**Crystals of three elements: density, minimum optical phonon frequency and Debye temperature**

Listed below are 10 crystals of three elements with their density, minimum optical phonon frequency and Debye temperature, as obtained from PET-MAD-S 1.6 calculations in UPET 0.3.1.

| crystal | density (g/cm³) | min. optical phonon at Γ (cm⁻¹) | elastic Debye temperature (K) |
|---|---|---|---|
| ZnAg6Sn (Pmm2) | 9.753 | 63.1 | 197.6 |
| TaVC (P3m1) | 10.914 | 167.6 | 470.8 |
| Hf3Si3N8 (Pm) | 6.596 | 59.6 | 318.7 |
| VSiC2 (R3m) | 3.930 | 204.3 | 765.2 |
| Li4IN (R-3m) | 2.983 | 108.1 | 366.6 |
| NaAgF2 (P4/mmm) | 4.990 | 80.8 | 233.2 |
| Zr4GeP7 (Pm) | 5.295 | 100.0 | 485.0 |
| Y2Al5N7 (R-3m) | 4.862 | 81.6 | 824.1 |
| Ag2BrF (R-3m) | 6.966 | 63.1 | 158.8 |
| AlGa4Sb5 (I-4m2) | 5.231 | 45.2 | 247.1 |

The table shows a tendency for the Debye temperature to be higher in crystals whose minimum optical phonon frequency is higher. Against the trend, TaVC, although its minimum optical phonon frequency (167.6 cm⁻¹) is higher than that of Y2Al5N7 (81.6 cm⁻¹), has a Debye temperature of 470.8 K, which is lower than the 824.1 K of Y2Al5N7. Minimum optical phonon frequency: 63.1 cm⁻¹ (Ag2BrF) against 45.2 cm⁻¹ (AlGa4Sb5). Debye temperature: 158.8 K (Ag2BrF) against 247.1 K (AlGa4Sb5). Here too the minimum optical phonon frequency of Ag2BrF is higher and its Debye temperature is lower, contrary to the tendency.